Fermi velocity and minimum optical phonon frequency across crystals of two elements

Table below has 7 crystals of two elements. Columns: Fermi velocity and minimum optical phonon frequency. All values calculated with PBEsol in the unnamed plane-wave code.

| crystal | structure | mean Fermi velocity (×10⁵ m/s) | min. optical phonon at Γ (cm⁻¹) |
|---|---|---|---|
| V2Ga | I4/mmm | 2.68 | 217.3 |
| V3Mo | P4/mmm | 3.80 | 207.8 |
| W2Mo | P-3m1 | 7.94 | 158.9 |
| AgPt3 | Cu3Au type | 4.32 | 124.3 |
| TiW2 | Fmmm | 4.63 | 119.9 |
| RuMo2 | I4/mmm | 4.06 | 116.9 |
| LiIn2 | CdI2 type | 9.66 | 39.3 |

Most crystals here follow one pattern. The higher the Fermi velocity, the lower the minimum optical phonon frequency. A few break it. Not all pairs follow. For W2Mo, Fermi velocity is 7.94 ×10⁵ m/s and minimum optical phonon frequency is 158.9 cm⁻¹. For RuMo2, Fermi velocity is 4.06 ×10⁵ m/s and minimum optical phonon frequency is 116.9 cm⁻¹. So the higher Fermi velocity comes with the higher minimum optical phonon frequency here. The minimum optical phonon frequency of V2Ga is the highest here, 217.3 cm⁻¹. That of LiIn2 is the lowest, 39.3 cm⁻¹.